### Band gap, effective hole mass and effective electron mass across crystals that contain scandium

The table lists the band gap, effective hole mass and effective electron mass of 13 crystals that contain scandium, calculated with AM05 in VASP 6.6.1. Before these calculations, PBEsol relaxes the crystal structures. The formula alone fixes the mean atomic mass, so it is not a calculated result.

```
crystal            band gap (eV)  hole mass (mₑ)  mean atomic mass (u)  electron mass (mₑ)
ScAl2N3 (P6_3mc)             3.2            2.02                 23.49               0.864
ScAl2N3 (P3m1)               3.0            1.89                 23.49               0.836
Sc4InN5 (I4/m)               0.9            0.44                 36.47               0.558
ScInSi2O7 (C2/m)             3.7            2.76                 29.81               0.500
ScInSi2O7 (C2/c)             3.7            2.72                 29.81               0.475
ScAl2GaO6 (R3)               4.7            1.63                 26.46               0.462
YScGaInN4 (R3m)              0.9            0.62                 46.80               0.342
ScZnAlO4 (R3m)               2.6            1.09                 28.76               0.319
Y2ScGaN4 (R-3m)              0.5            0.56                 43.56               0.301
ScGaIn2N4 (R-3m)             1.2            0.45                 50.04               0.289
ScZnInO4 (R3m)               1.9            1.92                 41.31               0.266
YSc2InN4 (P2/m)              0.7            0.40                 43.71               0.264
KScSn2O6 (P4/mmm)            1.6            1.43                 41.75               0.243
```

In most pairs of crystals, the one with the larger effective hole mass also has the larger band gap. ScAl2N3 (P6_3mc) and ScAl2GaO6 go against this tendency: ScAl2N3 (P6_3mc) has the larger effective hole mass (2.02 mₑ against 1.63 mₑ), yet its band gap is smaller (3.2 eV against 4.7 eV). Of the crystals, 3 contain yttrium. Their mean band gap is 0.7 eV, compared with 2.6 eV for the rest.